The table below lists the minimum optical phonon frequency, formation energy and static permittivity of 7 crystals that contain oxygen. All values were calculated with r2SCAN in the unnamed code.

<table>
<tr><th>crystal</th><th>structure</th><th>min. optical phonon at Γ (cm⁻¹)</th><th>formation energy (eV/atom)</th><th>static relative permittivity</th></tr>
<tr><td>HfTiO4</td><td>P2_1/m</td><td>16</td><td>-3.50</td><td>10</td></tr>
<tr><td>In2O3</td><td>C2/m</td><td>46</td><td>-1.75</td><td>16</td></tr>
<tr><td>SrZn2O3</td><td>Immm</td><td>96</td><td>-2.06</td><td>21</td></tr>
<tr><td>YAuO2</td><td>R-3m</td><td>96</td><td>-2.45</td><td>11</td></tr>
<tr><td>ZrO2</td><td>Pnma</td><td>112</td><td>-3.66</td><td>28</td></tr>
<tr><td>ThTi2O6</td><td>C2/m</td><td>113</td><td>-3.62</td><td>31</td></tr>
<tr><td>SiGeO4</td><td>P2_1/c</td><td>179</td><td>-2.33</td><td>17</td></tr>
</table>

Among these crystals, the static permittivity is highest for ThTi2O6, where it reaches 31. It is lowest for HfTiO4, at 10. Comparing any two crystals in the table, the one with the higher static permittivity will usually have the higher minimum optical phonon frequency too. This is a general pattern rather than a rule without exceptions. We can see an exception when we compare ZrO2 with SiGeO4. ZrO2 has the higher static permittivity (28 against 17), and yet its minimum optical phonon frequency of 112 cm⁻¹ is lower than the 179 cm⁻¹ of SiGeO4.